The table lists the minimum direct gap and shear modulus of 8 crystals that contain magnesium, calculated with PBE in the unnamed plane-wave code. The column for mean atomic mass comes from the formula, not from the calculations.

| crystal | minimum direct gap (eV) | mean atomic mass (u) | shear modulus (GPa) |
|---|---|---|---|
| MgGeAs2 (Pna2_1) | 0.642 | 62 | 24.8 |
| MgZn3Cd2O6 (P31m) | 0.692 | 45 | 32.1 |
| MgZnO2 (P-6m2) | 1.926 | 30 | 51.2 |
| MgZnO2 (Pmc2_1) | 2.044 | 30 | 44.2 |
| Mg3ZnO4 (P2/m) | 2.716 | 25 | 99.4 |
| Sr3MgNb2O9 (P-3m1) | 3.016 | 41 | 77.6 |
| MgO (zinc blende) | 3.482 | 20 | 47.4 |
| MgZnSi4O10 (Amm2) | 4.292 | 23 | 81.0 |

Mg3ZnO4 has the highest shear modulus in the table, 99.4 GPa, and MgGeAs2 has the lowest shear modulus, 24.8 GPa. Crystals with a larger minimum direct gap mostly have a higher shear modulus as well. MgO and Mg3ZnO4 go against this tendency. MgO has the larger minimum direct gap (3.482 eV against 2.716 eV), yet its shear modulus is lower: 47.4 GPa against 99.4 GPa.